Calculated density, minimum optical phonon frequency and maximum zone-centre phonon frequency without LO shift, crystals that contain zirconium

The table lists density, minimum optical phonon frequency and maximum zone-centre phonon frequency without LO shift for 12 crystals that contain zirconium. We compute all values with MACE-MPA-0 in MACE.

\begin{tabular}{lrrrr}
\hline
crystal & structure & density (g/cm³) & min. optical phonon at Γ (cm⁻¹) & max. phonon at Γ, no LO shift (cm⁻¹) \\
\hline
SrZrPd4Si4 & P4mm & 6.810 & 45 & 357 \\
Zr2TiNbSi8 & Pmm2 & 4.835 & 79 & 449 \\
ZrSe & NiAs type & 7.018 & 134 & 226 \\
ZrHfGeSnO6 & R3m & 6.161 & 67 & 741 \\
Zr2Hf3N5 & I4/mmm & 11.000 & 74 & 453 \\
Ca2ZrHfO6 & Fm-3m & 5.248 & -232 & 863 \\
Ca3ZrTi2O9 & P4/mmm & 3.928 & -209 & 839 \\
ZrWC2 & R-3m & 10.794 & 78 & 630 \\
Zr2Hf2SeS7 & Cm & 4.828 & 43 & 313 \\
SrZrGa2O6 & R32 & 5.984 & -252 & 708 \\
Zr3NbO8 & Pmmm & 6.115 & -200 & 637 \\
Zr2HfVO8 & C222 & 5.360 & -63 & 732 \\
\hline
\end{tabular}

The maximum zone-centre phonon frequency without LO shift and the minimum optical phonon frequency tend to move in opposite directions: a higher maximum zone-centre phonon frequency without LO shift usually comes with a lower minimum optical phonon frequency. Not every pair follows the pattern. For ZrWC2 and Zr2Hf2SeS7, the maximum zone-centre phonon frequencies without LO shift are 630 cm⁻¹ and 313 cm⁻¹, so ZrWC2 has the higher maximum zone-centre phonon frequency without LO shift, yet the minimum optical phonon frequencies are 78 cm⁻¹ and 43 cm⁻¹, and the minimum optical phonon frequency of ZrWC2 is the higher one. ZrSe has the highest minimum optical phonon frequency in the table, at 134 cm⁻¹, and SrZrGa2O6 the lowest, at -252 cm⁻¹.

The table lists imaginary frequencies as negative numbers. Where one appears, the structure is not stable in this form. These calculations do not show whether all of these crystals can be made, and some exist only on paper.